The formation energy and band gap of 14 crystals that contain caesium were calculated with VASP at the PBEsol level and are collected in the table.

\begin{tabular}{lrr}
\hline
crystal & formation energy (eV/atom) & band gap (eV) \\
\hline
Cs4GePb3Br12 (Im-3m) & -1.36 & 1.148 \\
Cs4Cr2S5 (Cm) & -0.81 & 0.407 \\
Cs2HgI4 (P2\_1) & -1.22 & 1.946 \\
Cs2InAuI6 (P4/mmm) & -1.00 & 0.000 \\
CsBC7 (Amm2) & -0.13 & 0.405 \\
Cs2BiSbTe4 (C2/m) & -0.56 & 0.761 \\
CsRbCa2Cl6 (P4/mmm) & -2.31 & 5.139 \\
CsRbPb2Cl6 (Pmn2\_1) & -1.54 & 3.145 \\
CsCd4As3 (R-3m) & -0.21 & 0.000 \\
Cs3GaCl6 (Fm-3m) & -1.69 & 3.747 \\
CsIn (Fd-3m) & -0.02 & 0.000 \\
CsKAgSbCl6 (P4\_2/mmc) & -1.27 & 0.000 \\
Cs3RbAu7Sn2 (R3m) & -0.32 & 0.000 \\
CsRbSe (P4/nmm) & -1.07 & 1.803 \\
\hline
\end{tabular}

Averaged over the 4 crystals that contain chlorine, the band gap is 3.008 eV. For the others it is 0.647 eV. Crystals with a larger band gap tend to have a lower formation energy. Compare Cs2BiSbTe4 and CsKAgSbCl6: 0.761 eV against 0.000 eV for the band gap, but -0.56 eV/atom against -1.27 eV/atom for the formation energy, so the formation energy of Cs2BiSbTe4 is higher despite its larger band gap.

Some of these crystals exist only on paper, and calculations of this sort do not show which of them can be made.